# Minimum direct gap and mean nearest-neighbour distance of films with (100) faces

Here you will find 17 films with (100) faces, each with its minimum direct gap and mean nearest-neighbour distance. None of these values are measured. They come from PBE calculations run in VASP.

| crystal | crystal structure | film | minimum direct gap (eV) | mean nearest-neighbour distance (Å) |
|---|---|---|---|---|
| LaSbTe(100) | P4/nmm | 8.8 Å | 0.224 | 3.0733 |
| AlGa2P2N(100) | Imm2 | 5.5 Å | 0.392 | 2.1331 |
| LaZnSbO(100) | P4/nmm | 4.2 Å | 0.575 | 2.4363 |
| Te5Se(100) | P2 | 17.4 Å | 0.607 | 2.7493 |
| AgInTe2(100) | P-42_1m | 3.7 Å | 0.723 | 2.7345 |
| Al4Ga2Sb3As3(100) | – | 8 Å, Sb at the surface | 0.888 | 2.5000 |
| InAuAsCl(100) | Pmn2_1 | 6.1 Å | 0.916 | 2.4640 |
| CdPbTe2(100) | Pmn2_1 | 9.1 Å | 0.925 | 2.9979 |
| Si3Pb2C5(100) | C2 | 11.2 Å | 1.002 | 1.9200 |
| ZnGeN2(100) | Pna2_1 | 5.5 Å | 1.528 | 1.8175 |
| B3AsN2(100) | Imm2 | 7.1 Å | 1.531 | 1.6275 |
| Zn5TeSe2S2(100) | I-4m2 | 4.0 Å | 1.782 | 2.3575 |
| Al4GaAs2P3(100) | Imm2 | 4.0 Å | 2.134 | 2.3326 |
| LaNbSi2O8(100) | I-4m2 | 10.4 Å | 2.437 | 1.7383 |
| HfTiO4(100) | Pmma | 7.8 Å | 2.783 | 1.9288 |
| SiO2(100) | I4_1/amd | 5.3 Å | 4.087 | 1.6941 |
| HfO2(100) | I4_1/amd | 4.0 Å | 4.425 | 1.9775 |

The mean nearest-neighbour distance ranges from 1.6275 Å for B3AsN2(100) to 3.0733 Å for LaSbTe(100). The mean nearest-neighbour distance and the minimum direct gap mostly move in opposite directions: a larger mean nearest-neighbour distance usually comes with a smaller minimum direct gap. Compare CdPbTe2(100) with AlGa2P2N(100). Although CdPbTe2(100) has the larger mean nearest-neighbour distance (2.9979 Å, against 2.1331 Å), its minimum direct gap of 0.925 eV is larger than the 0.392 eV of AlGa2P2N(100). Si3Pb2C5(100) and HfTiO4(100) have nearly the same mean nearest-neighbour distance (1.9200 Å and 1.9288 Å) but clearly different minimum direct gaps: 1.002 eV and 2.783 eV.